## Calculated band gaps of crystals of space group Pmn2_1

Below are 14 crystals of space group Pmn2_1 with their band gaps, as calculated in VASP with r2SCAN+rVV10. All geometries were relaxed with rev-vdW-DF2 beforehand. The mean atomic mass is not a calculated result. It follows directly from the formula.

\begin{tabular}{lrr}
\hline
crystal & mean atomic mass (u) & band gap (eV) \\
\hline
MoSO6 & 28 & 0.00 \\
MoTeO6 & 40 & 0.00 \\
WSnTe4 & 135 & 0.00 \\
GePbPBr & 98 & 0.75 \\
MoSeO6 & 34 & 0.00 \\
SnPbSe2 & 121 & 0.84 \\
TaCrTe4 & 124 & 0.00 \\
GePbSeS & 98 & 0.62 \\
MnGeSeS & 60 & 0.00 \\
PbO & 112 & 2.03 \\
Ge2BrN & 60 & 0.94 \\
SnO & 67 & 1.68 \\
SnPbTe2 & 145 & 0.56 \\
GeSnSeS & 76 & 0.91 \\
\hline
\end{tabular}

Looking at the 3 crystals that contain molybdenum, their band gap averages 0.00 eV. The other crystals average 0.76 eV. There is no clear pattern linking the band gap to the mean atomic mass in this table.